For 18 crystals with the zinc-blende structure, the Young's modulus, lattice parameter a and Debye temperature given in the table were obtained from PET-OMat-S calculations performed with UPET. Unlike the other columns, the mean atomic mass was obtained from the formula rather than from the calculations.

```json
[
  {"crystal": "AlN", "Young's modulus (GPa)": 308.1, "a (Å)": 4.40, "elastic Debye temperature (K)": 938.6, "mean atomic mass (u)": 20.5},
  {"crystal": "BeTe", "Young's modulus (GPa)": 95.7, "a (Å)": 5.67, "elastic Debye temperature (K)": 326.7, "mean atomic mass (u)": 68.3},
  {"crystal": "MgTe", "Young's modulus (GPa)": 23.6, "a (Å)": 6.51, "elastic Debye temperature (K)": 158.1, "mean atomic mass (u)": 76.0},
  {"crystal": "BAs", "Young's modulus (GPa)": 272.6, "a (Å)": 4.82, "elastic Debye temperature (K)": 656.3, "mean atomic mass (u)": 42.9},
  {"crystal": "MgSe", "Young's modulus (GPa)": 41.8, "a (Å)": 6.00, "elastic Debye temperature (K)": 246.5, "mean atomic mass (u)": 51.6},
  {"crystal": "GaAs", "Young's modulus (GPa)": 94.5, "a (Å)": 5.76, "elastic Debye temperature (K)": 316.2, "mean atomic mass (u)": 72.3},
  {"crystal": "AlAs", "Young's modulus (GPa)": 100.0, "a (Å)": 5.73, "elastic Debye temperature (K)": 384.6, "mean atomic mass (u)": 51.0},
  {"crystal": "InSb", "Young's modulus (GPa)": 42.9, "a (Å)": 6.63, "elastic Debye temperature (K)": 175.1, "mean atomic mass (u)": 118.3},
  {"crystal": "CdS", "Young's modulus (GPa)": 49.4, "a (Å)": 5.94, "elastic Debye temperature (K)": 225.4, "mean atomic mass (u)": 72.2},
  {"crystal": "SiGe", "Young's modulus (GPa)": 128.3, "a (Å)": 5.60, "elastic Debye temperature (K)": 439.1, "mean atomic mass (u)": 50.4},
  {"crystal": "ZnO", "Young's modulus (GPa)": 111.6, "a (Å)": 4.63, "elastic Debye temperature (K)": 397.7, "mean atomic mass (u)": 40.7},
  {"crystal": "ScN", "Young's modulus (GPa)": 131.5, "a (Å)": 4.90, "elastic Debye temperature (K)": 523.3, "mean atomic mass (u)": 29.5},
  {"crystal": "GaN", "Young's modulus (GPa)": 261.9, "a (Å)": 4.55, "elastic Debye temperature (K)": 614.3, "mean atomic mass (u)": 41.9},
  {"crystal": "NiSe", "Young's modulus (GPa)": 18.3, "a (Å)": 5.32, "elastic Debye temperature (K)": 129.8, "mean atomic mass (u)": 68.8},
  {"crystal": "GeSn", "Young's modulus (GPa)": 67.5, "a (Å)": 6.21, "elastic Debye temperature (K)": 240.0, "mean atomic mass (u)": 95.7},
  {"crystal": "GePb", "Young's modulus (GPa)": 54.0, "a (Å)": 6.45, "elastic Debye temperature (K)": 182.6, "mean atomic mass (u)": 139.9},
  {"crystal": "CuSe", "Young's modulus (GPa)": 25.5, "a (Å)": 5.49, "elastic Debye temperature (K)": 153.5, "mean atomic mass (u)": 71.3},
  {"crystal": "AlP", "Young's modulus (GPa)": 119.5, "a (Å)": 5.51, "elastic Debye temperature (K)": 545.7, "mean atomic mass (u)": 29.0}
]
```

- Of all entries, AlN shows the highest Young's modulus, 308.1 GPa, and NiSe the lowest, 18.3 GPa.
- The Young's modulus and the Debye temperature tend to increase together, so that crystals whose Young's modulus is higher mostly show a higher Debye temperature.
- This trend does not hold for every pair, however. Of GePb and MgSe, GePb has the higher Young's modulus (54.0 GPa against 41.8 GPa), yet its Debye temperature (182.6 K) is lower than that of MgSe (246.5 K).